Crystals that contain sulfur: calculated densities of states near the Fermi level

Calculations with optB88-vdW in CP2K supply the densities of states near the Fermi level of 7 crystals that contain sulfur, and the table collects the results. The mean atomic mass given in the table is not a result of the calculations but follows directly from the chemical formula.

\begin{tabular}{lrrr}
\hline
crystal & structure & DOS within 0.2 eV of the Fermi level (states/eV per atom) & mean atomic mass (u) \\
\hline
NbWS4 & P-6m2 & 0.444 & 67.50 \\
TaReTe2S2 & P3m1 & 0.875 & 114.41 \\
OsS2 & rutile & 0.283 & 84.78 \\
PtSeS & P-3m1 & 0.089 & 102.04 \\
TaMoTe2S2 & P3m1 & 0.577 & 99.37 \\
Nb2PdS6 & C2/m & 0.165 & 53.84 \\
NbS & WC type & 0.648 & 62.48 \\
\hline
\end{tabular}

TaReTe2S2 stands out with a density of states near the Fermi level of 0.875 states/eV per atom, the highest in the table, while the density of states near the Fermi level of PtSeS, at 0.089 states/eV per atom, is the lowest. Comparing the density of states near the Fermi level with the mean atomic mass across the table, we find no consistent pattern connecting them.